Table entries give the density of states near the Fermi level and substitution energy for 8 indium-doped crystals. These values come from PBEsol calculations carried out in VASP.

| crystal | crystal structure | defect | DOS within 0.4 eV of the Fermi level (states/eV per atom) | substitution energy (eV) |
|---|---|---|---|---|
| Pt7Ir | Cmmm | In-doped, cell of 32 atoms | 1.4 | -1.530 |
| Au5Sn | R32 | In-doped, cell of 24 atoms | 0.3 | -0.097 |
| CaGe2 | P6_3mc | In-doped, cell of 24 atoms | 0.1 | 0.339 |
| Ti2NbAl3 | P-3m1 | In-doped, cell of 36 atoms | 0.7 | 0.571 |
| Si7Ge | R3 | In-doped, cell of 32 atoms | 0.2 | 0.632 |
| Al5NiCu | R3m | In-doped, cell of 28 atoms | 0.4 | 0.836 |
| LaPt2Si2 | Cmme | In-doped, cell of 30 atoms | 0.5 | 1.007 |
| Y5Si3 | P6_3/mcm | In-doped, cell of 32 atoms | 0.7 | 1.055 |

There is no discernible relation between the density of states near the Fermi level and the substitution energy in these data. The density of states near the Fermi level ranges from 0.1 states/eV per atom for In-doped CaGe2 to 1.4 states/eV per atom for In-doped Pt7Ir.

The defect energies are for neutral defects. They refer to atoms exchanged with the pure elements.